**Net spin moment per atom and Fermi velocity of crystals that contain manganese**

For 19 crystals that contain manganese, we calculated the net spin moment per atom and Fermi velocity with LDA (VWN), using FLEUR MaX-R8.1. The results are collected in the following table. For the geometry, we used structures that had already been relaxed with PBEsol. Keep in mind that the mean atomic mass comes from the chemical formula, not from the calculations.

```
crystal,net moment per atom (μB),mean atomic mass (u),mean Fermi velocity (×10⁵ m/s)
MnInPd2 (Heusler),1.04,95.65,6.7
MnS (rock salt),2.00,43.50,5.5
MnBi (NiAs type),1.66,131.96,5.2
MnCoIrSi (F-43m),1.25,83.54,4.6
MnNi2Sb (Heusler),0.96,73.52,4.5
MnZn3 (Cu3Au type),0.53,62.77,4.3
LaMnAu2 (P4/mmm),1.02,146.95,4.3
MnAl3 (Cu3Au type),0.47,33.97,4.0
LaMnAg2 (P4/mmm),1.02,102.40,3.9
Mn2NiPt (Pmmm),2.12,90.91,3.5
LaMnZn2 (P4/mmm),0.79,81.15,3.4
MnTe (NiAs type),0.00,91.27,3.0
MnNi2Pt (Cmmm),1.19,91.85,2.8
MnZn (CsCl type),1.37,60.16,2.8
Mn2FeCo (P4/mmm),1.71,56.16,2.1
MnFeCoPd (P4mm),1.63,69.03,2.1
MnCoRuSi (F-43m),1.00,60.76,1.8
Mn3Si (Fm-3m),0.30,48.22,1.7
MnCoNi2 (F-43m),1.24,57.81,1.4
```

If you sort the crystals by Fermi velocity, the net spin moment per atom does not rise or fall in any clear pattern.